Calculated formation energy and density of crystals of space group Pmm2 that contain carbon

The table lists the formation energy and density of 9 crystals of space group Pmm2 that contain carbon, as calculated with PBE in VASP. Slightly too large volumes, and hence slightly too low densities, are usually given by PBE.

| crystal | formation energy (eV/atom) | density (g/cm³) |
|---|---|---|
| NaLi3C4 | 0.030 | 1.41 |
| Si2SnC | 0.453 | 4.38 |
| TaGeSnC | 0.553 | 7.96 |
| TaSiSnC | 0.538 | 8.27 |
| Hf2Ti2CN3 | −1.547 | 9.64 |
| VWC2 | −0.136 | 10.78 |
| NbWC2 | −0.182 | 11.29 |
| Ta2SiC | −0.175 | 11.44 |
| TaWC2 | −0.198 | 14.58 |

Where the density is higher, the formation energy is usually lower. One exception is given by Ta2SiC and Hf2Ti2CN3, with values of density of 11.44 g/cm³ and 9.64 g/cm³ and values of formation energy of −0.175 eV/atom and −1.547 eV/atom. Here the crystal with the higher density, Ta2SiC, has the higher formation energy. A second departure is seen between TaGeSnC and NaLi3C4. The density is higher for TaGeSnC (7.96 g/cm³) than for NaLi3C4 (1.41 g/cm³), whereas the formation energy is higher for TaGeSnC (0.553 eV/atom) than for NaLi3C4 (0.030 eV/atom). Among the listed crystals, 3 contain tungsten. Their mean density is 12.22 g/cm³, compared with 7.18 g/cm³ for the rest. The density increases steadily down the group in the series VWC2 10.78 g/cm³, NbWC2 11.29 g/cm³, TaWC2 14.58 g/cm³, in which only one element is varied. The density ranges from 1.41 g/cm³ for NaLi3C4 to 14.58 g/cm³ for TaWC2.